Computed density and minimum direct gap for a set of crystals of three elements

For 12 crystals of three elements, the density and minimum direct gap were calculated with PBE+D3(BJ). The program used was VASP 6.6.1. The table below shows the results. The mean atomic mass follows from the chemical formula alone, so it is not a calculated result.

```
crystal    structure  mean atomic mass (u)  density (g/cm³)  minimum direct gap (eV)
MgBe3O4        I-42m                  14.4             3.01                    5.880
SnPN3           Amm2                  38.3             4.61                    1.448
LaAlO3           R3m                  42.8             5.26                    1.529
ZrBrN           R-3m                  61.7             5.52                    2.045
AgSbCl4         C2/m                  61.9             3.83                    1.637
AlCuBr4         Cmmm                  68.4             4.63                    0.546
Zn2PI            R3m                  72.2             4.76                    0.861
Sn3PbO4         Pmm2                  78.4             7.18                    1.806
SiSn4Se10      P-3m1                  86.2             5.81                    0.695
Bi2SO2          R-3m                  96.4             8.26                    1.719
Bi4Te3Se3       P2/m                 145.6             7.81                    0.170
Bi5SbTe9          Cm                 154.3             7.69                    0.198
```

The highest density in the table belongs to Bi2SO2 (8.26 g/cm³), and the lowest to MgBe3O4 (3.01 g/cm³). The table shows a tendency for the density to increase with the mean atomic mass. Some crystals do not fit this tendency.

The tendency does not hold for AgSbCl4 and LaAlO3. For AgSbCl4, the mean atomic mass is 61.9 u and the density is 3.83 g/cm³. For LaAlO3, they are 42.8 u and 5.26 g/cm³. So AgSbCl4 has the higher mean atomic mass but the lower density. At first it may seem odd that AgSbCl4 has the heavier atoms but the lower density. Density, however, is the mean atomic mass divided by the volume per atom. The volume per atom of AgSbCl4 is 26.8 Å³, against 13.5 Å³ for LaAlO3, and this difference in volume is large enough to decide the comparison. A further exception is AlCuBr4 compared with ZrBrN. The mean atomic mass of AlCuBr4 is higher (68.4 u versus 61.7 u), while its density is lower (4.63 g/cm³ versus 5.52 g/cm³). The volume per atom explains the result. For AlCuBr4 it is 24.5 Å³, and for ZrBrN it is 18.6 Å³. Because density equals mean atomic mass over volume per atom, the larger volume makes AlCuBr4 the less dense crystal, although its atoms are heavier. The 3 crystals that contain bismuth have a mean density of 7.92 g/cm³. The mean for the other crystals is 4.96 g/cm³.